# Table of density, volume per atom and band gap for crystals of space group Imm2 that contain phosphorus

Here are 12 crystals of space group Imm2 that contain phosphorus with their density, volume per atom and band gap, calculated with PBEsol using VASP.

| crystal | density (g/cm³) | volume per atom (Å³) | band gap (eV) |
|---|---|---|---|
| AlB2P3 | 2.8 | 14.152 | 0.26 |
| Al2GaP3 | 2.9 | 20.352 | 1.46 |
| AlGa2AsP2 | 4.0 | 21.014 | 1.37 |
| Al7GaAs6P2 | 3.6 | 22.250 | 1.15 |
| AlGaSbP3 | 3.7 | 23.102 | 0.00 |
| BaSrLi2P2 | 3.6 | 23.172 | 1.05 |
| Al2InAs2P | 4.1 | 23.659 | 1.26 |
| Ga3In2As3P2 | 5.1 | 23.699 | 0.27 |
| Mg4Cr4P4Br3Cl | 3.1 | 23.792 | 0.00 |
| In3As2P | 5.3 | 27.254 | 0.00 |
| Al5Sb4P | 4.0 | 27.290 | 0.65 |
| Al4In4Bi4AsP3 | 5.7 | 28.573 | 0.00 |

- There is a tendency for a larger volume per atom to come with a higher density.
- Compare Mg4Cr4P4Br3Cl with AlGa2AsP2. The volume per atom of Mg4Cr4P4Br3Cl is larger (23.792 Å³ against 21.014 Å³), and still its density of 3.1 g/cm³ is lower than that of AlGa2AsP2, which is 4.0 g/cm³.
- Mean atomic mass in u, divided by volume per atom in Å³, gives the density once you multiply by 1.6605 to convert to g/cm³.
- Ga3In2As3P2 and Mg4Cr4P4Br3Cl have nearly the same volume per atom (23.699 Å³ and 23.792 Å³), but clearly different values of the density: 5.1 g/cm³ against 3.1 g/cm³.
- Al4In4Bi4AsP3 has the highest density in the table, at 5.7 g/cm³, and AlB2P3 the lowest, at 2.8 g/cm³.

The band gaps here come from PBEsol, which usually gives smaller values than measurements do.